Volumes per atom across crystals of two elements

Below are volumes per atom of 17 crystals of two elements. None of the values is measured. They were computed in Quantum ESPRESSO with rev-vdW-DF2. Unlike the other columns, the mean atomic mass is taken from the formula.

| crystal | structure | mean atomic mass (u) | volume per atom (Å³) |
|---|---|---|---|
| MgO | rock salt | 20.15 | 9.5 |
| SnO | rock salt | 67.35 | 16.5 |
| AlCl3 | R-3 | 33.33 | 22.3 |
| GeH2 | P4_32_12 | 24.88 | 12.8 |
| PdCl2 | R-3m | 59.11 | 20.8 |
| NiO | P4/nmm | 37.35 | 10.4 |
| AsCl3 | P2_12_12_1 | 45.32 | 27.8 |
| ZrCl3 | P6_3/mcm | 49.39 | 26.4 |
| TiN | rock salt | 30.94 | 9.5 |
| SnSe | rock salt | 98.84 | 27.3 |
| BeI2 | Ibam | 87.60 | 34.1 |
| ZrS2 | P6_3mc | 51.78 | 22.8 |
| HfS2 | P6_3/mmc | 80.87 | 22.2 |
| BSb | P-6m2 | 66.28 | 23.0 |
| PI3 | P6_3 | 102.92 | 38.5 |
| BAs | P6_3/mmc | 42.87 | 18.4 |
| CdI2 | CdI2 type | 122.07 | 36.4 |

The trend is positive. A higher mean atomic mass usually comes with a larger volume per atom. HfS2 and AsCl3 form an exception. HfS2 has a higher mean atomic mass (80.87 u against 45.32 u). Its volume per atom is smaller all the same (22.2 Å³ against 27.8 Å³).